Computed extinction coefficient at 589 nm, refractive index at 589 nm and band gap across crystals that contain aluminium

The table covers 7 crystals that contain aluminium. Each row gives extinction coefficient at 589 nm, refractive index at 589 nm and band gap as calculated with TASK, using VASP 6.6.1. I relaxed the crystal structures beforehand with r2SCAN, a different method from the one behind these values.

| crystal | structure | extinction coefficient at 589 nm | refractive index at 589 nm | band gap (eV) |
|---|---|---|---|---|
| AlGa4In3Sb8 | Pm | 0.485 | 3.8 | 0.2 |
| AlGa4In3As8 | Pm | 0.172 | 3.3 | 0.8 |
| AlGa4In3N8 | Pm | 0.162 | 2.4 | 1.7 |
| AlGa4In3P8 | Pm | 0.015 | 3.0 | 1.8 |
| La2AlInO6 | R-3 | 0.000 | 2.0 | 5.8 |
| La2AlGaO6 | R-3 | 0.000 | 2.0 | 5.6 |
| La2ScAlO6 | R-3 | 0.000 | 2.0 | 5.6 |

With one element going down a group (AlGa4In3N8 2.4, AlGa4In3P8 3.0, AlGa4In3As8 3.3, AlGa4In3Sb8 3.8), the refractive index at 589 nm rises step by step. I see a tendency for the extinction coefficient at 589 nm to be higher in crystals whose refractive index at 589 nm is higher. AlGa4In3P8 and AlGa4In3N8 go against this: AlGa4In3P8 has the higher refractive index at 589 nm (3.0 against 2.4), yet its extinction coefficient at 589 nm is lower, 0.015 against 0.162. The crystals that contain lanthanum (3 of them) have a mean refractive index at 589 nm of 2.0, the others one of 3.1.